**Calculated densities of states near the Fermi level of crystals that contain chromium**

For 6 crystals that contain chromium, the densities of states near the Fermi level were calculated with WC, using GPAW. The table collects the results. Before these calculations, all structures were relaxed with a different method, r2SCAN. No calculation enters the mean atomic mass, which is fixed by the formula of each crystal.

```
crystal     structure  mean atomic mass (u)  DOS within 0.2 eV of the Fermi level (states/eV per atom)
CrRh3      Cu3Au type                    90                                                      0.978
VCrAs2         Pmc2_1                    63                                                      0.811
HfTiCr2N2          Pm                    60                                                      0.651
NbCrC          P4/nmm                    52                                                      0.565
Ti2CrN3         P-3m1                    32                                                      0.487
CrO2         P4_2/mnm                    28                                                      0.260
```

The highest density of states near the Fermi level belongs to CrRh3 (0.978 states/eV per atom), the lowest density of states near the Fermi level to CrO2 (0.260 states/eV per atom). Without a single exception, the crystals keep the same sequence whether sorted by mean atomic mass or by density of states near the Fermi level.